# How crystals with the rock-salt structure differ in Fermi velocity and density of states near the Fermi level

Here are 7 crystals with the rock-salt structure, with their Fermi velocity and density of states near the Fermi level as calculated with LDA using FLEUR. Structural relaxation was done beforehand, with PBE. The column for mean atomic mass is the exception here: it is read off the formula, not computed.

| crystal | mean atomic mass (u) | mean Fermi velocity (×10⁵ m/s) | DOS within 0.2 eV of the Fermi level (states/eV per atom) |
|---|---|---|---|
| SiC | 20 | 4.953 | 0.16 |
| TiN | 31 | 7.046 | 0.42 |
| ZrN | 53 | 10.161 | 0.34 |
| NbN | 53 | 8.243 | 0.50 |
| HfN | 96 | 10.846 | 0.31 |
| LaSe | 109 | 6.372 | 0.65 |
| ErSb | 145 | 0.428 | 8.39 |

Looking at density of states near the Fermi level alone, ErSb leads with 8.39 states/eV per atom, and SiC trails with 0.16 states/eV per atom. As a rule, mean atomic mass and density of states near the Fermi level rise together in this table. Not every pair fits. With a mean atomic mass of 96 u, HfN is ahead of TiN at 31 u, but its density of states near the Fermi level of 0.31 states/eV per atom is lower than the 0.42 states/eV per atom of TiN.